Calculations with PBEsol in SIESTA 5.4.2 provided the defect formation energy and density of states near the Fermi level of the 7 point defects in crystals that contain sodium collected in the following table.

| crystal | crystal structure | defect | defect formation energy (eV) | DOS within 0.4 eV of the Fermi level (states/eV per atom) |
|---|---|---|---|---|
| KBaNa4 | P-6m2 | Ba vacancy, cell of 35 atoms | 0.957 | 0.669 |
| NaFeAs | P4/nmm | Na vacancy, cell of 23 atoms | 1.043 | 0.652 |
| Na4AuPd3Pb4 | C222 | Na vacancy, cell of 23 atoms | 0.888 | 0.380 |
| Na3In2Ag | Fd-3m | In vacancy, cell of 23 atoms | 1.154 | 0.377 |
| Na2Au | I4/mcm | Na vacancy, cell of 23 atoms | 1.023 | 0.302 |
| NaZn13 | Fm-3c | Zn vacancy (12-fold site), cell of 27 atoms | 1.188 | 0.228 |
| NaAlSi | P4/nmm | Si vacancy, +0.75% biaxial strain in the (001) plane, cell of 23 atoms | 1.239 | 0.205 |

The values of the density of states near the Fermi level span the interval between 0.205 states/eV per atom, found for the Si vacancy in NaAlSi, and 0.669 states/eV per atom, found for the Ba vacancy in KBaNa4. The density of states near the Fermi level and the defect formation energy vary largely in opposite directions: a higher density of states near the Fermi level usually coincides with a lower defect formation energy. One deviation concerns the Ba vacancy in KBaNa4 and the Na vacancy in Na4AuPd3Pb4. The density of states near the Fermi level is higher for the Ba vacancy in KBaNa4, at 0.669 states/eV per atom against 0.380 states/eV per atom, but the defect formation energy of the Ba vacancy in KBaNa4, 0.957 eV, is higher than that of the Na vacancy in Na4AuPd3Pb4, 0.888 eV. The crystals the Na vacancy in Na4AuPd3Pb4 and the In vacancy in Na3In2Ag are almost equal in density of states near the Fermi level (0.380 states/eV per atom and 0.377 states/eV per atom) but distinctly different in defect formation energy (0.888 eV and 1.154 eV). Energies are given for neutral defects, with the pure elements serving as the reference for atoms added or removed.